### Results for crystals that contain oxygen: density and volume per atom

For 15 crystals that contain oxygen, the density and volume per atom were computed at the PET-OMat-S level with UPET. The table gives the results. Mean atomic masses are taken from the formulas and do not depend on the calculations.

| crystal | mean atomic mass (u) | density (g/cm³) | volume per atom (Å³) |
|---|---|---|---|
| Nb2WO8 (Cmmm) | 45.24 | 6.1 | 12.4 |
| ScTaPb2O6 (Amm2) | 73.63 | 8.6 | 14.2 |
| SiGe3O8 (P2) | 31.16 | 5.7 | 9.1 |
| Ge3SnO8 (Immm) | 38.72 | 6.1 | 10.5 |
| CaV4Cu3O12 (Im-3) | 31.32 | 5.2 | 10.1 |
| CuRh2O4 (spinel) | 47.62 | 7.0 | 11.3 |
| TeO2 (P4_32_12) | 53.20 | 5.6 | 15.8 |
| TeO3 (R-3c) | 43.90 | 6.0 | 12.2 |
| MgSiO3 (P2_1/c) | 20.08 | 3.1 | 10.8 |
| SrHfO3 (P4mm) | 62.82 | 7.4 | 14.2 |
| W3MoO12 (P4mm) | 52.47 | 6.1 | 14.3 |
| Sr2TaAlO6 (I4/m) | 47.92 | 6.6 | 12.1 |
| SrCaHfRuO6 (F-43m) | 50.33 | 6.4 | 13.0 |
| CaCo4O8 (R-3m) | 31.06 | 4.4 | 11.7 |
| CuCrO2 (R-3m) | 36.88 | 5.3 | 11.5 |

At the top of the volume per atom range stands TeO2 with 15.8 Å³. At the bottom stands SiGe3O8 with 9.1 Å³. As the volume per atom grows, the mean atomic mass tends to grow with it, though not in every case. An exception appears between CaCo4O8 (volume per atom 11.7 Å³, mean atomic mass 31.06 u) and Ge3SnO8 (volume per atom 10.5 Å³, mean atomic mass 38.72 u). The volume per atom is larger for CaCo4O8, but its mean atomic mass is lower.